For 7 boron interstitials, the defect formation energy, maximum shift of a host atom and density of states near the Fermi level given here were calculated with PBE, using VASP 6.6.1.

\begin{tabular}{lrrrrr}
\hline
crystal & crystal structure & defect & defect formation energy (eV) & max. shift of a host atom (Å) & DOS within 0.4 eV of the Fermi level (states/eV per atom) \\
\hline
LiBC5 & Amm2 & B interstitial, cell of 29 atoms & 3.97 & 0.42 & 0.1 \\
HfC & rock salt & B interstitial, cell of 33 atoms & 2.65 & 0.24 & 0.2 \\
Ru2B3 & P6\_3/mmc & B interstitial, cell of 41 atoms & 2.34 & 0.06 & 0.3 \\
MnB2 & P6/mmm & B interstitial, cell of 25 atoms & 4.08 & 0.40 & 0.4 \\
TaNbC & P3m1 & B interstitial, cell of 28 atoms & -0.32 & 0.09 & 0.4 \\
CaPt2 & cubic Laves & B interstitial, cell of 25 atoms & 1.74 & 0.49 & 0.5 \\
Ti & fcc & B interstitial, cell of 28 atoms & -0.57 & 0.12 & 1.5 \\
\hline
\end{tabular}

In general, a higher defect formation energy goes together with a lower density of states near the Fermi level in this set, although the relation is not strict. One departure from this pattern concerns the B interstitial in MnB2 and the B interstitial in HfC. The defect formation energy of the B interstitial in MnB2 is higher (4.08 eV against 2.65 eV), while its density of states near the Fermi level is higher (0.4 states/eV per atom against 0.2 states/eV per atom). A mean defect formation energy of 3.46 eV is found for the 3 entries that contain boron, compared with 0.88 eV for the rest of the table. The defect formation energy ranges from −0.57 eV for the B interstitial in Ti to 4.08 eV for the B interstitial in MnB2. The energies listed apply to neutral defects, where atoms are exchanged with the pure elements.